Data for crystals that contain indium: band gaps

This table holds calculated band gaps for 10 crystals that contain indium. I ran the calculations in the unnamed code at the HSE06 level. The crystal structures come from an earlier relaxation with PBE. I did not calculate the mean atomic mass. It follows directly from the formula of each crystal.

```
crystal     structure  band gap (eV)  mean atomic mass (u)
GaIn2Sb2N        P3m1          0.000                  92.8
GaIn2Te2S2         Pm          0.000                  88.4
In2Te3           Imm2          0.800                 122.5
InAgS2          I-42d          1.367                  71.7
Ga2In3P5        I-4m2          1.489                  63.9
Sc7InN8          C2/m          1.510                  33.8
ScInN2           R-3m          2.159                  46.9
In2AsO5           P-1          2.538                  48.1
Zn4GaInO7    P6_3/mmc          2.628                  42.9
ScGaIn2O6          R3          3.738                  44.0
```

In most pairs of crystals, the one with the higher mean atomic mass has the smaller band gap. The tendency does not hold for In2AsO5 and Sc7InN8. The mean atomic mass of In2AsO5 is higher (48.1 u against 33.8 u), but its band gap (2.538 eV) is larger than that of Sc7InN8 (1.510 eV).

Whether all of these crystals can actually be made is not settled by calculations like these, and some exist only on paper.